## Point defects in crystals that contain silicon: calculated maximum gap near the Fermi level and outward shift of the neighbours

The table lists the maximum gap near the Fermi level and outward shift of the neighbours of 6 point defects in crystals that contain silicon, calculated at the PBEsol level with GPAW 26.7.0.

| crystal | crystal structure | defect | max. gap near the Fermi level (eV) | mean outward shift of neighbours (Å) |
|---|---|---|---|---|
| SiO2 | P1 | O vacancy (site 4 of 8), cell of 23 atoms | 4.792 | -0.22 |
| SiGe4 | C2/m | Si-on-Ge antisite (site 3 of 4), cell of 30 atoms | 0.342 | -0.04 |
| Si7Ge | Cm | Si-on-Ge antisite, cell of 32 atoms | 0.270 | -0.03 |
| SiGe | Pmma | Ge-on-Si antisite, −1.2% biaxial strain in the (100) plane, cell of 32 atoms | 0.259 | 0.04 |
| SnSiO4 | Cmmm | Sn-on-Si antisite, +1% biaxial strain in the (001) plane, cell of 24 atoms | 2.182 | 0.17 |
| Si3C5 | P-43m | C vacancy (next to 1 C), cell of 31 atoms | 0.994 | 0.44 |

Of all entries, the C vacancy in Si3C5 shows the largest outward shift of the neighbours, 0.44 Å, whereas the outward shift of the neighbours of the O vacancy in SiO2, -0.22 Å, is the smallest. Within this table, no clear relation between the outward shift of the neighbours and the maximum gap near the Fermi level is apparent.